# Ionisation energy, electron affinity, minimum direct gap and surface energy for a set of films that contain lanthanum

Below are the calculated ionisation energy, electron affinity, minimum direct gap and surface energy of 9 films that contain lanthanum. All values were obtained with PBE in Quantum ESPRESSO.

```
crystal	crystal structure	film	ionisation energy (eV)	electron affinity (eV)	minimum direct gap (eV)	surface energy (J/m²)
LaTaSi2O8(100)	I-4m2	10.4 Å	6.9	3.972	3.0	0.381
La2LuYO6(11-20)	P3m1	3.8 Å	4.3	1.629	2.8	0.884
LaAsO3(001)	P2_1/m	18.2 Å	5.0	2.356	2.7	0.440
La3LuO6(11-20)	P3m1	3.9 Å	4.2	1.527	2.7	0.805
BaLaGaO4(100)	I4mm	4.0 Å	4.3	1.732	2.6	0.664
Ba2LaNbO6(010)	C2/m	6.1 Å	4.6	2.348	2.3	0.828
RbLaO2(11-20)	R-3m	5.6 Å	2.8	1.396	1.4	0.826
La2Se2S(11-20)	P-6m2	4.6 Å	4.6	3.482	1.1	0.434
LaSbSe2O(100)	P4/nmm	8.1 Å	5.0	4.172	0.9	0.349
```

Where the electron affinity is larger, the surface energy is usually lower. The tendency does not hold for La2LuYO6(11-20) and RbLaO2(11-20). The electron affinity of La2LuYO6(11-20) is larger, 1.629 eV against 1.396 eV, but its surface energy, 0.884 J/m², is higher than that of RbLaO2(11-20), 0.826 J/m². LaAsO3(001) and Ba2LaNbO6(010) have nearly the same electron affinity (2.356 eV and 2.348 eV), but their surface energy differs clearly: 0.440 J/m² against 0.828 J/m².